The table below lists the distance to the site's neighbours and change in volume per atom of 11 antimony-doped crystals that contain nitrogen, calculated with LDA in VASP.

| crystal | crystal structure | defect | mean distance to neighbours (Å) | change in volume (%) |
|---|---|---|---|---|
| ZrTaNb2N4 | P3m1 | Sb-doped, −2.4% biaxial strain in the (0001) plane, cell of 32 atoms | 2.324 | 1.296 |
| Si2GeSn3N8 | Pm | Sb-doped, cell of 28 atoms | 2.012 | 4.054 |
| Si3N4 | P31c | Sb-doped, cell of 28 atoms | 2.025 | 4.753 |
| GaIn5As3N3 | P31m | Sb-doped, cell of 36 atoms | 2.683 | 1.123 |
| Si5GeN8 | I-4 | Sb-doped, cell of 28 atoms | 2.092 | 4.790 |
| Si3Ge3N8 | C2 | Sb-doped, cell of 28 atoms | 2.053 | 3.439 |
| V3Bi3N8 | Pm | Sb-doped, cell of 28 atoms | 2.100 | −0.157 |
| TaNbVN3 | P3m1 | Sb-doped, cell of 24 atoms | 2.326 | 1.668 |
| WMo3N4 | P-3m1 | Sb-doped, cell of 32 atoms | 2.370 | 2.442 |
| Si2GeN4 | R3m | Sb-doped, cell of 28 atoms | 2.006 | 3.891 |
| MoN | P6_3/mmc | Sb-doped, cell of 32 atoms | 2.360 | 2.650 |

Crystals with a larger distance to the site's neighbours mostly have a smaller change in volume per atom. Sb-doped V3Bi3N8 and Sb-doped WMo3N4 break the rule: Sb-doped WMo3N4 has a larger distance to the site's neighbours (2.370 Å against 2.100 Å) and still a larger change in volume per atom (2.442 % against −0.157 %).

Take one more pair, Sb-doped Si5GeN8 and Sb-doped Si2GeN4. The distance to the site's neighbours is 2.092 Å for Sb-doped Si5GeN8 and 2.006 Å for Sb-doped Si2GeN4, so Sb-doped Si5GeN8 has the larger distance to the site's neighbours. Still, the change in volume per atom of Sb-doped Si5GeN8 (4.790 %) is larger than that of Sb-doped Si2GeN4 (3.891 %). Averaged over the 5 crystals that contain silicon, the change in volume per atom is 4.185 %. The remaining crystals average 1.504 %.